Volume per atom and density of crystals of space group Pn-3m that contain oxygen

This table covers 10 crystals of space group Pn-3m that contain oxygen. It gives their volume per atom and density, calculated with PBE. The program was VASP. The mean atomic mass is taken directly from the formula.

```
crystal  volume per atom (Å³)  density (g/cm³)  mean atomic mass (u)
Li3O2                     9.4              1.9                  10.6
Li2ZnO2                  10.3              3.6                  22.3
AlO2                     11.3              2.9                  19.7
Rh2O                     14.3              8.6                  73.9
Ti2O                     15.1              4.1                  37.2
Ca2O3                    16.0              2.7                  25.6
Nb2O                     16.2              6.9                  67.3
Sn2O                     23.5              6.0                  84.5
Te2O                     23.5              6.4                  90.4
Ba2O                     39.0              4.1                  96.9
```

There is a positive tendency. Where the mean atomic mass is higher, the density is mostly higher too. Compare Ba2O and Nb2O. The mean atomic mass of Ba2O is higher: 96.9 u against 67.3 u. But its density is lower: 4.1 g/cm³ against 6.9 g/cm³. For Ba2O the mean atomic mass is higher than for Nb2O. The density of Ba2O is nonetheless lower. This follows from the volumes per atom, 39.0 Å³ for Ba2O and 16.2 Å³ for Nb2O.